Point defects in crystals that contain nitrogen: change in volume per atom and distance to the site's neighbours

The table below lists the change in volume per atom and distance to the site's neighbours of 11 point defects in crystals that contain nitrogen, all calculated with PET-OMat-S in UPET.

```
crystal,crystal structure,defect,change in volume (%),mean distance to neighbours (Å)
Si2GeN4,Pm,12.5% C,2.636,1.826
Ge3N4,I-43d,3.12% C,0.469,1.905
SiGe3Sn2N8,Pm,"Sb-doped, cell of 28 atoms",0.958,1.988
V2W5N7,Amm2,14.3% C,0.302,2.183
InN,wurtzite,12.5% C,1.101,2.196
ZrN,NiAs type,25% Hf,-0.871,2.276
Hf5C2N3,C2/m,10% W,-1.535,2.288
Al3GaIn2N6,P3m1,"Hg-doped, cell of 36 atoms",2.942,2.289
In2AsN,R3m,"25% Cd, −2% biaxial strain in the (0001) plane",1.556,2.292
TaWN2,Pmm2,"Cl-doped, cell of 32 atoms",2.603,2.373
Nb2CN,Imm2,12.5% S,2.553,2.394
```

There's no clear trend linking the change in volume per atom to the distance to the site's neighbours among these crystals. The change in volume per atom ranges from -1.535 % for Hf5C2N3 with 10% W up to 2.942 % for Hg-doped Al3GaIn2N6.